**Computed ionisation energy, electron affinity and band gap for films that contain indium**

Listed below are 11 films that contain indium with their ionisation energy, electron affinity and band gap, all calculated with revPBE+D3(BJ) using CP2K 2026.2. The structures were not relaxed with the method used here but with PBE.

```json
[
  {"crystal": "GaInO3(100)", "crystal structure": "C2/m", "film": "19.4 Å", "ionisation energy (eV)": 6.6, "electron affinity (eV)": 4.986, "band gap (eV)": 1.6},
  {"crystal": "Al2GaIn2P5(11-20)", "crystal structure": "R3m", "film": "6.0 Å", "ionisation energy (eV)": 5.6, "electron affinity (eV)": 4.837, "band gap (eV)": 0.7},
  {"crystal": "AlGaInP3(010)", "crystal structure": "Cm", "film": "6.0 Å", "ionisation energy (eV)": 5.5, "electron affinity (eV)": 4.768, "band gap (eV)": 0.7},
  {"crystal": "InN(11-20)", "crystal structure": "wurtzite", "film": "5.3 Å", "ionisation energy (eV)": 5.1, "electron affinity (eV)": 4.657, "band gap (eV)": 0.4},
  {"crystal": "GaInAsN(11-20)", "crystal structure": "P3m1", "film": "5.6 Å", "ionisation energy (eV)": 4.7, "electron affinity (eV)": 4.422, "band gap (eV)": 0.3},
  {"crystal": "GaInCu2O4(11-20)", "crystal structure": "P-3m1", "film": "8.0 Å", "ionisation energy (eV)": 4.5, "electron affinity (eV)": 4.324, "band gap (eV)": 0.2},
  {"crystal": "InBP2(11-20)", "crystal structure": "R3m", "film": "7.4 Å", "ionisation energy (eV)": 4.9, "electron affinity (eV)": 4.275, "band gap (eV)": 0.6},
  {"crystal": "InAlN2(11-20)", "crystal structure": "P3m1", "film": "8.3 Å", "ionisation energy (eV)": 5.2, "electron affinity (eV)": 4.180, "band gap (eV)": 1.0},
  {"crystal": "InAs(110)", "crystal structure": "zinc blende", "film": "10.9 Å", "ionisation energy (eV)": 4.8, "electron affinity (eV)": 4.160, "band gap (eV)": 0.6},
  {"crystal": "In5AsP4(100)", "crystal structure": "I-4m2", "film": "8.5 Å", "ionisation energy (eV)": 5.1, "electron affinity (eV)": 3.942, "band gap (eV)": 1.1},
  {"crystal": "GaIn4Sb3As2(11-20)", "crystal structure": "R3m", "film": "9.0 Å", "ionisation energy (eV)": 4.6, "electron affinity (eV)": 3.929, "band gap (eV)": 0.7}
]
```

The band gap ranges from 0.2 eV for GaInCu2O4(11-20) to 1.6 eV for GaInO3(100). As a tendency, the band gap increases with the ionisation energy. An exception appears when InN(11-20) is compared with GaIn4Sb3As2(11-20). With an ionisation energy of 5.1 eV against 4.6 eV, InN(11-20) has the higher ionisation energy, while its band gap (0.4 eV) is smaller than that of GaIn4Sb3As2(11-20) (0.7 eV).